### Crystals that contain phosphorus: densities of states near the Fermi level

The densities of states near the Fermi level shown for these 7 crystals that contain phosphorus come from LDA calculations run in FLEUR. The geometries used here had been relaxed with PBEsol. The column of mean atomic mass is taken from the formula of each crystal.

```
crystal  structure  mean atomic mass (u)  DOS within 0.2 eV of the Fermi level (states/eV per atom)
CsV2P2      I4/mmm                  59.3                                                       0.88
TaPF          Cmmm                  77.0                                                       0.42
InPt5P      P4/mmm                 160.2                                                       0.18
GaPt5P      P4/mmm                 153.7                                                       0.15
BaSrPCl     P4/mmm                  72.8                                                       0.15
AlPt5P      P4/mmm                 147.6                                                       0.14
HfCu2P2      P-3m1                  73.5                                                       0.13
```

The highest density of states near the Fermi level is found for CsV2P2 and the lowest for HfCu2P2, with 0.88 states/eV per atom and 0.13 states/eV per atom. No clear link between the density of states near the Fermi level and the mean atomic mass appears in these data.